**Results for crystals of space group P-6m2 that contain silicon: Poisson's ratio and elastic constant C11**

In this experiment the Poisson's ratio and elastic constant C11 of 6 crystals of space group P-6m2 that contain silicon were computed with PET-OMat-S, and UPET was used for all runs. The table collects the results.

| crystal | Poisson's ratio | C11 (GPa) |
|---|---|---|
| Lu2NiSi3 | 0.3022 | 170.7 |
| NdFeCuSi3 | 0.2825 | 190.6 |
| Ti4SiGe | 0.2658 | 230.8 |
| TiNi6Si4 | 0.3272 | 267.4 |
| Ru3Si2 | 0.4673 | 270.2 |
| Ti4AlSiC2 | 0.1953 | 289.8 |

In these data the elastic constant C11 does not follow the Poisson's ratio in any evident way. For the 3 crystals that contain titanium, the Poisson's ratio averages 0.2628. The others average 0.3507. In the Poisson's ratio column, the top value is found for Ru3Si2 and the bottom value for Ti4AlSiC2, 0.4673 and 0.1953 respectively.